**Crystals of space group Cm that contain nitrogen: mean nearest-neighbour distance and density**

Below are the mean nearest-neighbour distance and density of 9 crystals of space group Cm that contain nitrogen. We calculated them with GFN1-xTB, using tblite. Unlike the other values, the mean atomic mass is simply worked out from the formula.

```
crystal      mean nearest-neighbour distance (Å)  density (g/cm³)  mean atomic mass (u)
In5As4N                                   2.4592            5.919                  88.8
GaIn2BN4                                  1.8303            5.811                  45.8
Al3InAs3N                                 2.1589            4.623                  54.3
B6As2PN3                                  1.6988            4.298                  24.0
B4AsN3                                    1.6373            4.293                  20.0
Al2Ga2As2PN                               2.1870            4.152                  48.5
B4SbN3                                    1.5668            4.151                  25.9
B4PN3                                     1.6363            3.249                  14.5
Al6As3P2N                                 2.2544            3.238                  38.6
```

Crystals with a higher mean atomic mass tend to have a larger mean nearest-neighbour distance as well. The rule is not strict. Compare Al3InAs3N and Al6As3P2N. Al3InAs3N has the higher mean atomic mass, 54.3 u against 38.6 u. But its mean nearest-neighbour distance, 2.1589 Å, is smaller than the 2.2544 Å of Al6As3P2N. Likewise, compare B4SbN3 with B4AsN3. With 25.9 u, B4SbN3 has the higher mean atomic mass, while B4AsN3 has 20.0 u. Still, the mean nearest-neighbour distance of B4SbN3 is smaller: 1.5668 Å, whereas B4AsN3 has 1.6373 Å. Going down a group gives no steady trend here: B4PN3 1.6363 Å, B4AsN3 1.6373 Å, B4SbN3 1.5668 Å. The mean nearest-neighbour distance does not rise or fall all the way. Of all the crystals here, In5As4N has the largest mean nearest-neighbour distance: 2.4592 Å. At the other end sits B4SbN3, with 1.5668 Å.

A calculation cannot show that a crystal can be made. Some of those listed exist only on paper.